# Crystals of three elements: formation energy and mean nearest-neighbour distance

Calculated values of formation energy and mean nearest-neighbour distance are given for 11 crystals of three elements. The calculations used PBE in Quantum ESPRESSO 7.5. Unlike the other columns, the mean atomic mass comes from the formula alone.

| crystal | structure | mean atomic mass (u) | formation energy (eV/atom) | mean nearest-neighbour distance (Å) |
|---|---|---|---|---|
| NbVIr6 | Fm-3m | 162.15 | -0.530 | 2.7420 |
| Au2PbP2 | Cmcm | 132.62 | -0.159 | 2.4227 |
| TaWN2 | P-6m2 | 98.20 | -0.595 | 2.2123 |
| AlIn5As6 | Immm | 87.55 | 0.089 | 2.8667 |
| LaAl3Au | I4mm | 83.37 | -0.670 | 2.6889 |
| AlMo6Si | Pm-3 | 78.85 | -0.285 | 2.5251 |
| LiSbSe2 | Cm | 71.66 | -0.623 | 2.6545 |
| NbMnP | Pnma | 59.61 | -0.858 | 2.3926 |
| LaYCl6 | P-6 | 55.06 | -2.374 | 2.8770 |
| Y2AlN3 | P-3m1 | 41.14 | -1.358 | 2.3033 |
| LiMnF4 | I4_1/amd | 22.98 | -2.581 | 1.8715 |

The formation energy of AlIn5As6 is the highest in the table, at 0.089 eV/atom, and that of LiMnF4 the lowest, at -2.581 eV/atom. The formation energy and the mean atomic mass broadly move together: crystals with a higher formation energy generally have a higher mean atomic mass. Compare AlIn5As6 with NbVIr6: the formation energy is 0.089 eV/atom against -0.530 eV/atom, so higher for AlIn5As6, while the mean atomic mass of AlIn5As6 is lower, 87.55 u against 162.15 u. Similarly, AlMo6Si has a higher formation energy than TaWN2, at -0.285 eV/atom compared with -0.595 eV/atom, while its mean atomic mass is lower, at 78.85 u compared with 98.20 u.